**Calculated electron affinity and band gap of films that contain arsenic**

The table below lists the electron affinity and band gap of 14 films that contain arsenic, all calculated with LDA in SIESTA. All geometries were relaxed with PBE beforehand.

| crystal | crystal structure | film | electron affinity (eV) | band gap (eV) |
|---|---|---|---|---|
| Al5As2P3(11-20) | R3m | 7.9 Å | 4.4 | 1.232 |
| Li2Zn2AsP(11-20) | R3m | 4.1 Å | 2.6 | 1.733 |
| Y4CdAs4S(11-20) | R3m | 4.5 Å | 4.1 | 0.838 |
| GaAs(10-10) | wurtzite | 17.5 Å | 4.4 | 0.540 |
| GaInBAs3(11-20) | P3m1 | 5.9 Å | 4.8 | 0.152 |
| AlGaAsN(11-20) | R3m | 7.1 Å | 4.2 | 0.780 |
| AlGa2In2As5(11-20) | R3m | 8.4 Å | 4.1 | 1.074 |
| InAs(11-20) | wurtzite | 4.4 Å | 3.7 | 1.812 |
| GaInSbAs(11-20) | R3m | 8.8 Å | 4.1 | 0.722 |
| MgSnAs2(110) | I-42d | 8.7 Å | 4.5 | 0.824 |
| Ga2AsP(11-20) | R3m | 8.0 Å | 4.1 | 1.137 |
| YZnAsO(100) | P4/nmm | 7.9 Å | 2.5 | 1.162 |
| In3As2P(11-20) | P3m1 | 4.3 Å | 3.7 | 1.651 |
| Al2GaAs3(100) | Imm2 | 8.1 Å | 4.2 | 1.140 |

On the whole, the electron affinity and the band gap move in opposite directions: a larger electron affinity tends to come with a smaller band gap. The trend breaks for Al5As2P3(11-20) and Y4CdAs4S(11-20). Al5As2P3(11-20) has an electron affinity of 4.4 eV and Y4CdAs4S(11-20) one of 4.1 eV, yet the band gap is 1.232 eV for Al5As2P3(11-20) and 0.838 eV for Y4CdAs4S(11-20), so larger for Al5As2P3(11-20). Crystals that contain phosphorus (4 of them) have a mean band gap of 1.438 eV, compared with 0.904 eV for the others. InAs(11-20) comes out with the largest band gap, at 1.812 eV, while GaInBAs3(11-20) has the smallest band gap, at 0.152 eV.